With HSE06@PBE in GPAW, the ionisation energy, minimum direct gap and electron affinity were calculated for 14 films that contain iodine, and the table collects the results. The calculations start from structures relaxed earlier with r2SCAN.

```
crystal,crystal structure,film,ionisation energy (eV),minimum direct gap (eV),electron affinity (eV)
CsTlICl(110),P4mm,6.8 Å,5.46,4.105,1.4
RbAuI3(100),C2/m,17.6 Å,5.56,1.245,4.4
Cd2PI(11-20),P3m1,8.7 Å,5.75,2.064,3.7
Rb2ICl(110),P4/mmm,14.6 Å,5.79,4.501,1.4
Rb2PtI6(111),Fm-3m,12.9 Å,6.07,1.441,4.7
Cs2PtI6(111),Fm-3m,6.5 Å,6.08,1.835,4.3
BiSeI(010),Pnma,6.3 Å,6.08,2.224,3.9
Cs2ZrI6(111),Fm-3m,13.3 Å,6.22,3.176,3.1
Rb2SiI5Br(100),I4mm,15.8 Å,6.30,1.202,5.1
Cs2PdI6(100),I4/mmm,4.4 Å,6.37,1.740,4.6
AuTeI(001),P2_1/c,14.3 Å,6.42,1.653,4.8
CsICl2(10-10),R-3m,5.4 Å,6.58,3.233,3.4
CsI3(001),Pnma,15.1 Å,6.59,2.790,3.8
CaI2(001),Pnnm,9.1 Å,6.87,4.804,2.1
```

The ionisation energy ranges from 5.46 eV for CsTlICl(110) to 6.87 eV for CaI2(001). No clear relation between ionisation energy and minimum direct gap emerges from the table. Nearly equal in ionisation energy (5.75 eV and 5.79 eV), Cd2PI(11-20) and Rb2ICl(110) differ clearly in minimum direct gap (2.064 eV and 4.501 eV).